# Elastic constant C11, volume per atom and elastic constant C33 across crystals of space group R3m that contain antimony

Using UPET and PET-OMat-S, the elastic constant C11, volume per atom and elastic constant C33 were calculated for 9 crystals of space group R3m that contain antimony, as listed in the table below.

\begin{tabular}{lrrr}
\hline
crystal & C11 (GPa) & volume per atom (Å³) & C33 (GPa) \\
\hline
InBSbP & 127.2 & 22.290 & 158.2 \\
Mn2CoAuSb2 & 141.1 & 19.230 & 150.9 \\
Mn2FeCuSb2 & 145.3 & 17.721 & 145.2 \\
Al3Ga2Sb3As2 & 96.9 & 27.529 & 109.0 \\
Ga3InBSb5 & 79.9 & 28.833 & 100.0 \\
Al2In3SbAs4 & 86.1 & 28.337 & 100.0 \\
GaInSbAs & 86.5 & 30.177 & 94.6 \\
GaCu3Ag3Sb & 118.9 & 16.719 & 71.2 \\
CdSnSb2 & 55.3 & 36.448 & 50.6 \\
\hline
\end{tabular}

InBSbP has the highest elastic constant C33 in the table, at 158.2 GPa, and CdSnSb2 the lowest, at 50.6 GPa. A higher elastic constant C11 tends to come with a higher elastic constant C33 in this table. GaCu3Ag3Sb does not fit this tendency. Its elastic constant C11 is higher than that of Ga3InBSb5 (118.9 GPa against 79.9 GPa), yet its elastic constant C33 is lower (71.2 GPa against 100.0 GPa).